Calculated with LDA (VWN) in FLEUR MaX-R8.1: band gap, effective hole mass and effective electron mass for 10 crystals that contain sulfur. Structures were relaxed beforehand with rVV10. Mean atomic mass is taken from the formula alone.

```
crystal      structure  band gap (eV)  hole mass (mₑ)  mean atomic mass (u)  electron mass (mₑ)
PbAs2Te2S2        R-3m            0.3            0.21                  96.6                0.09
WS2           P6_3/mmc            0.9            0.68                  82.7                0.56
GeBiSb3S7         P3m1            0.4            0.39                  72.6                0.20
InGeSb3S7         P3m1            0.5            0.85                  64.8                0.22
GeSnS2          Pmn2_1            0.8            0.36                  63.9                0.35
Mo2SeS3           P3m1            0.7            0.84                  61.2                0.66
Sc2Ge2Se3S2      P-3m1            0.8            0.71                  59.6                0.28
Sc2Ge2Se2S3       P3m1            0.9            0.77                  54.4                0.28
Sc2Ge2SeS4        P3m1            0.9            0.73                  49.2                0.32
Sc2Ge2S5         P-3m1            0.9            0.63                  43.9                0.35
```

The 4 crystals that contain scandium have a mean band gap of 0.9 eV, the rest 0.6 eV. A larger band gap generally goes with a lower mean atomic mass here, though not in every case. Compare WS2 and Mo2SeS3. WS2 has a larger band gap (0.9 eV vs 0.7 eV), but its mean atomic mass is higher: 82.7 u vs 61.2 u.

Band gaps from LDA (VWN) are usually smaller than measured ones.